We tabulate the shear modulus, mean nearest-neighbour distance, bulk modulus and formation energy for 8 crystals of space group Fmm2. Every entry was calculated. The method is PET-MAD-S 1.6, and the program is UPET 0.3.1.

| crystal | shear modulus (GPa) | mean nearest-neighbour distance (Å) | bulk modulus (GPa) | formation energy (eV/atom) |
|---|---|---|---|---|
| AlAg12SiSb2 | 20.9 | 2.86 | 89.47 | 0.088 |
| Al2Ga2Sb3As | 30.6 | 2.55 | 53.85 | -0.301 |
| Al3InSb2P2 | 31.4 | 2.50 | 60.65 | -0.373 |
| Mg6BiSbAs2 | 25.9 | 2.73 | 41.01 | -0.554 |
| Ba4Mg2In2SiGe3 | 28.1 | 2.97 | 38.11 | -0.561 |
| Ta4C3N | 131.7 | 2.24 | 234.74 | -0.592 |
| ZnCd3Te2Se2 | 17.1 | 2.60 | 44.38 | -0.670 |
| Ta4CN3 | 209.7 | 2.22 | 262.74 | -1.170 |

The shear modulus ranges from 17.1 GPa to 209.7 GPa. The low end is ZnCd3Te2Se2. The high end is Ta4CN3. The shear modulus mostly falls as the mean nearest-neighbour distance grows. A few crystals may break this pattern. Compare Ba4Mg2In2SiGe3 with ZnCd3Te2Se2. The mean nearest-neighbour distance is larger for Ba4Mg2In2SiGe3, at 2.97 Å against 2.60 Å. The shear modulus of Ba4Mg2In2SiGe3, 28.1 GPa, is nevertheless higher than that of ZnCd3Te2Se2, 17.1 GPa.